# Calculated bulk modulus and transverse speed of sound for a set of crystals that contain magnesium

Listed below are 8 crystals that contain magnesium together with their bulk modulus and transverse speed of sound. These quantities were computed with SevenNet-l3i5+D3(BJ), and the calculations were run in SevenNet 0.13.0.

```
crystal                structure  bulk modulus (GPa)  transverse speed of sound (km/s)
MgTiO3          cubic perovskite                 189                               4.9
Mg4NiO5                     C2/m                 168                               5.1
Mg2ZnO3                   P2_1/m                 161                               4.3
MgZnCdO3                  P2_1/m                 149                               3.0
Mg2GeO4                    P-3m1                 116                               4.0
Mg3Ti2ZnSi2O12                P1                 100                               3.8
MgS                       P6_3mc                  60                               3.0
MgHgTeSe                     R3m                  42                               1.4
```

A higher bulk modulus is, for the most part, accompanied by a higher transverse speed of sound. One deviation concerns MgZnCdO3 and Mg3Ti2ZnSi2O12. The bulk modulus is higher for MgZnCdO3, at 149 GPa against 100 GPa, but the transverse speed of sound of MgZnCdO3, 3.0 km/s, is lower than that of Mg3Ti2ZnSi2O12, 3.8 km/s.